Table of crystals with the cubic perovskite structure: elastic constant C44, elastic constant C12 and volume per atom

With MACE-MPA-0 in MACE, the elastic constant C44, elastic constant C12 and volume per atom were calculated for 7 crystals with the cubic perovskite structure. The results are listed in the table.

\begin{tabular}{lrrr}
\hline
crystal & C44 (GPa) & C12 (GPa) & volume per atom (Å³) \\
\hline
KPbBr3 & 3.2 & 8.2 & 42.693 \\
RbAsO3 & 105.4 & 56.5 & 12.117 \\
MgPbO3 & 29.1 & 58.9 & 14.554 \\
SrSnO3 & 76.8 & 72.7 & 13.876 \\
ZrCdO3 & 25.3 & 93.5 & 14.336 \\
TiGeO3 & 46.9 & 99.6 & 11.771 \\
AlRuO3 & 75.8 & 121.9 & 9.794 \\
\hline
\end{tabular}

The volume per atom and the elastic constant C12 tend to move in opposite directions. A larger volume per atom is mostly found with a lower elastic constant C12. Against this tendency, the elastic constant C12 of ZrCdO3 (93.5 GPa) is higher than that of RbAsO3 (56.5 GPa), although ZrCdO3 has a larger volume per atom (14.336 Å³ against 12.117 Å³).